Minimum direct gap and lattice parameter a of crystals of space group P-3m1

Below are minimum direct gap and lattice parameter a for 6 crystals of space group P-3m1. These are calculated values, obtained with WC in ABINIT. The atomic mass column is taken from the formula. It was not calculated.

| crystal | mean atomic mass (u) | minimum direct gap (eV) | a (Å) |
|---|---|---|---|
| Ba2MgO3 | 58 | 2.291 | 3.60 |
| MgBe2As2 | 38 | 2.418 | 3.77 |
| MgZn2O3 | 34 | 1.953 | 3.01 |
| Ca2MgO3 | 25 | 4.415 | 3.25 |
| MgBe2P2 | 21 | 2.704 | 3.63 |
| MgBe2N2 | 14 | 5.031 | 2.94 |

The largest minimum direct gap is found for MgBe2N2, with 5.031 eV. The smallest is found for MgZn2O3, with 1.953 eV. Crystals with a higher mean atomic mass mostly have a smaller minimum direct gap.

Compare Ba2MgO3 with MgZn2O3. The mean atomic mass is 58 u for Ba2MgO3 and 34 u for MgZn2O3. The minimum direct gap is 2.291 eV for Ba2MgO3 and 1.953 eV for MgZn2O3, so Ba2MgO3 has the larger minimum direct gap despite its higher mean atomic mass. The minimum direct gap drops at each step down the group in the series MgBe2N2 5.031 eV, MgBe2P2 2.704 eV, MgBe2As2 2.418 eV.